## Calculated electron affinity, band gap and ionisation energy of films that contain sulfur

The following values of electron affinity, band gap and ionisation energy for 13 films that contain sulfur are calculated, not measured. The calculations used LDA as implemented in CP2K. Structural relaxation was carried out separately, with PBEsol, before these values were calculated.

<table>
<tr><th>crystal</th><th>crystal structure</th><th>film</th><th>electron affinity (eV)</th><th>band gap (eV)</th><th>ionisation energy (eV)</th></tr>
<tr><td>CdSO4(100)</td><td>Pmn2_1</td><td>9.8 Å</td><td>5.178</td><td>2.7</td><td>7.90</td></tr>
<tr><td>GaInTeS(100)</td><td>Pmn2_1</td><td>8.2 Å</td><td>5.116</td><td>0.4</td><td>5.53</td></tr>
<tr><td>Zn3Hg2S5(11-20)</td><td>R3m</td><td>7.8 Å</td><td>4.503</td><td>1.5</td><td>5.96</td></tr>
<tr><td>Ag2GeS3(100)</td><td>Cmc2_1</td><td>5.8 Å</td><td>4.480</td><td>1.4</td><td>5.85</td></tr>
<tr><td>MnCdSeS(11-20)</td><td>R3m</td><td>3.8 Å</td><td>4.443</td><td>0.4</td><td>4.86</td></tr>
<tr><td>Hg5Ge3Sn2S5(11-20)</td><td>–</td><td>9 Å, Sn at the surface</td><td>4.299</td><td>0.5</td><td>4.79</td></tr>
<tr><td>GaCuSeS(010)</td><td>Cc</td><td>7.7 Å</td><td>4.192</td><td>1.2</td><td>5.38</td></tr>
<tr><td>Hg5Se2S3(11-20)</td><td>R3m</td><td>4.2 Å</td><td>4.166</td><td>1.3</td><td>5.51</td></tr>
<tr><td>Zn3Hg2TeS4(11-20)</td><td>–</td><td>8 Å, Te at the surface</td><td>4.078</td><td>1.5</td><td>5.59</td></tr>
<tr><td>Zn2SeS(10-10)</td><td>P6_3mc</td><td>6.7 Å</td><td>3.977</td><td>1.7</td><td>5.67</td></tr>
<tr><td>Pb3SeS2(110)</td><td>I4/mmm</td><td>9.0 Å</td><td>3.920</td><td>0.8</td><td>4.68</td></tr>
<tr><td>Sc2SeSO(11-20)</td><td>P6_3mc</td><td>5.3 Å</td><td>3.818</td><td>1.4</td><td>5.24</td></tr>
<tr><td>Zn2TeS(11-20)</td><td>P3m1</td><td>8.1 Å</td><td>3.604</td><td>2.0</td><td>5.57</td></tr>
</table>

There is a broad tendency for the band gap and the ionisation energy to rise together, with some exceptions. Compare Sc2SeSO(11-20) and GaInTeS(100): the band gap is larger for Sc2SeSO(11-20) (1.4 eV as opposed to 0.4 eV), yet the ionisation energy of Sc2SeSO(11-20) is lower, at 5.24 eV against 5.53 eV.